# Calculation of band gap, effective hole mass and effective electron mass for crystals that contain sulfur

The band gap, effective hole mass and effective electron mass of 8 crystals that contain sulfur have been calculated with PBEsol, using VASP. The results are collected in the following table.

```
crystal,structure,band gap (eV),hole mass (mₑ),electron mass (mₑ)
InTlTeS4,I-4,0.992,1.9,0.4
Ga2HgS4,Aem2,1.021,0.9,0.2
InPS4,I-4,2.272,0.8,0.3
Ga3InS6,P1,1.778,0.8,0.2
In2CdS4,I-4,1.458,0.4,0.2
Cd8TeSe4S3,P3m1,0.639,0.2,0.1
Zn3HgSe2S2,Amm2,0.711,0.2,0.1
NaBiS2,I4_1/amd,0.775,0.1,0.1
```

Crystals with a larger effective hole mass tend to have a larger effective electron mass as well. This tendency is not followed by Ga2HgS4 and InPS4. Although Ga2HgS4 has the larger effective hole mass (0.9 mₑ, compared with 0.8 mₑ for InPS4), its effective electron mass of 0.2 mₑ is smaller than the 0.3 mₑ of InPS4. For the 4 entries that contain indium, the mean effective hole mass comes to 1.0 mₑ. The other entries give a mean of 0.4 mₑ.

It is known that band gaps from PBEsol are usually smaller than those measured.